### Crystals of space group R3m that contain antimony and their calculated mean nearest-neighbour distance and elastic constant C13

For 13 crystals of space group R3m that contain antimony, the mean nearest-neighbour distance and elastic constant C13 given below were obtained from PBEsol calculations performed in the unnamed code.

```
crystal     mean nearest-neighbour distance (Å)  C13 (GPa)
Ti2CoCuSb2                                2.513         93
B5SbAs3P                                  2.047         41
ScAlSb2O6                                 1.957         39
Al2SbP                                    2.448         36
In5SbAsP3                                 2.586         34
Al2SbAs                                   2.526         33
Ga5SbAs3P                                 2.439         33
GaIn3Sb2P2                                2.569         31
InCdSbS                                   2.612         30
GaCdSbSe                                  2.555         30
In7Sb3As4                                 2.682         29
In5Sb3P2                                  2.656         29
In4CdSb4S                                 2.728         26
```

Among the entries, the highest elastic constant C13 belongs to Ti2CoCuSb2, at 93 GPa, and the lowest to In4CdSb4S, at 26 GPa. The data show a tendency for the elastic constant C13 to be lower in crystals whose mean nearest-neighbour distance is larger. Ti2CoCuSb2 and ScAlSb2O6 depart from this tendency. Ti2CoCuSb2 has the larger mean nearest-neighbour distance (2.513 Å against 1.957 Å), yet its elastic constant C13 (93 GPa) is higher than that of ScAlSb2O6 (39 GPa). With almost equal mean nearest-neighbour distance, 2.513 Å for Ti2CoCuSb2 and 2.526 Å for Al2SbAs, the two crystals still differ markedly in elastic constant C13, at 93 GPa and 33 GPa.